# Calculated maximum shift of a host atom and outward shift of the neighbours of point defects in crystals that contain aluminium

The table below lists the calculated maximum shift of a host atom and outward shift of the neighbours of 10 point defects in crystals that contain aluminium. All values were obtained with MACE-MPA-0 in MACE 0.3.16.

| crystal | crystal structure | defect | max. shift of a host atom (Å) | mean outward shift of neighbours (Å) |
|---|---|---|---|---|
| Al2In3Sb3As2 | Imm2 | In-on-Al antisite (next to 2 As and 2 Sb), cell of 30 atoms | 0.18 | 0.2 |
| Lu2Al3Fe | R-3m | Fe vacancy, cell of 23 atoms | 0.08 | 0.1 |
| TiAl4Cu | Cmmm | Al-on-Cu antisite, cell of 24 atoms | 0.08 | 0.0 |
| Al2Cu | antifluorite | Al vacancy, cell of 23 atoms | 0.02 | 0.0 |
| AlP | zinc blende | Al vacancy, cell of 53 atoms | 0.12 | -0.1 |
| LaAlGe | P-6m2 | Al vacancy, cell of 23 atoms | 0.13 | -0.1 |
| AlGaIn2O6 | R3 | Al-on-In antisite (site 1 of 2), cell of 40 atoms | 0.24 | -0.2 |
| Al4GaSb5 | R3m | Ga vacancy, cell of 39 atoms | 0.26 | -0.3 |
| Al5Sb2P3 | I-4m2 | Sb vacancy, cell of 29 atoms | 0.54 | -0.5 |
| Al4BiAs3 | P3m1 | Al vacancy (site 3 of 4), cell of 31 atoms | 2.22 | -0.5 |

As a rule, though not without exceptions, a larger maximum shift of a host atom goes along with a smaller outward shift of the neighbours in this set. An exception is the In-on-Al antisite in Al2In3Sb3As2: its maximum shift of a host atom is larger than that of the Al-on-Cu antisite in TiAl4Cu (0.18 Å against 0.08 Å), yet its outward shift of the neighbours is larger (0.2 Å against 0.0 Å).